Crystals that contain niobium: formation energy and density

This table gives the formation energy and density of 14 crystals that contain niobium as calculated with PET-OMat-S+D3(BJ) in UPET.

\begin{tabular}{lrrr}
\hline
crystal & structure & formation energy (eV/atom) & density (g/cm³) \\
\hline
TaNbBi2 & C2 & 0.458 & 12.776 \\
NbRuBi & half-Heusler & -0.010 & 10.909 \\
TaNbSb2 & P1 & -0.082 & 10.335 \\
TaNbP2 & Imm2 & -1.034 & 8.968 \\
NbRuP & half-Heusler & -0.520 & 7.650 \\
NbAs2 & C2/m & -0.522 & 7.561 \\
NbBiC2 & R3m & 0.844 & 7.450 \\
Nb2AsP & Pc & -0.870 & 7.370 \\
NbP & I4\_1md & -1.062 & 6.590 \\
NbAsP & C2/m & -0.601 & 6.508 \\
LaNbN2Cl2 & R3m & -1.605 & 4.845 \\
Nb2Br5Cl3 & Cm & -1.286 & 4.150 \\
NbBr2Cl2 & Cm & -1.341 & 3.949 \\
K2NaNb3S9 & P3m1 & -1.006 & 3.188 \\
\hline
\end{tabular}

- In the formation energy column, the top value is found for NbBiC2 and the bottom value for LaNbN2Cl2, 0.844 eV/atom and -1.605 eV/atom respectively.
- As a rule, where the formation energy is higher, the density is higher too.
- NbBiC2 and TaNbSb2 go against this tendency: NbBiC2 has the higher formation energy (0.844 eV/atom against -0.082 eV/atom), yet its density is lower, 7.450 g/cm³ against 10.335 g/cm³.